# Minimum direct gap, ionisation energy and electron affinity calculated for films that contain oxygen

The following table gathers 12 films that contain oxygen. For each of them, the minimum direct gap, ionisation energy and electron affinity were obtained by calculation with SCAN in VASP 6.6.1. All crystal structures were first relaxed with a different method, namely PBE, and then used in these calculations.

| crystal | crystal structure | film | minimum direct gap (eV) | ionisation energy (eV) | electron affinity (eV) |
|---|---|---|---|---|---|
| Al2O3(0001) | R-3c | 8.7 Å | 5.4 | 6.96 | 1.5 |
| ZrO2(001) | I4_1/amd | 13.5 Å | 3.7 | 6.19 | 2.6 |
| LaLu2YO6(11-20) | – | 8 Å, Y at the surface | 3.4 | 4.67 | 1.5 |
| TiSnO4(110) | I4_1md | 9.5 Å | 2.8 | 8.19 | 5.4 |
| NbVO5(010) | Cm | 3.7 Å | 2.6 | 7.22 | 4.7 |
| LaCuSO(11-20) | P-6m2 | 8.0 Å | 2.2 | 3.44 | 1.4 |
| SnO2(0001) | P3_221 | 8.5 Å | 2.1 | 7.90 | 5.8 |
| Cs6IClO2(11-20) | P-6m2 | 8.1 Å | 1.8 | 2.48 | 0.7 |
| GeSnO4(010) | Cmmm | 6.6 Å | 1.6 | 8.08 | 6.5 |
| TiSiO4(010) | Cmmm | 15.9 Å | 1.3 | 7.89 | 6.6 |
| In2O3(10-11) | R-3c | 9.2 Å | 1.2 | 6.95 | 5.7 |
| Si4SeO7(010) | – | 9 Å, Se at the surface | 1.0 | 5.95 | 4.9 |

Of all the crystals in the table, TiSiO4(010) has the largest electron affinity, 6.6 eV, and Cs6IClO2(11-20) the smallest, 0.7 eV. As a broad tendency, the crystals with the larger electron affinity are also those with the higher ionisation energy, but the tendency admits exceptions. TiSiO4(010) is an exception: its electron affinity is larger than that of TiSnO4(110) (6.6 eV against 5.4 eV), yet its ionisation energy is lower, 7.89 eV against 8.19 eV. Averaged over the 3 crystals that contain tin, the electron affinity comes to 5.9 eV, compared with 3.3 eV for the rest.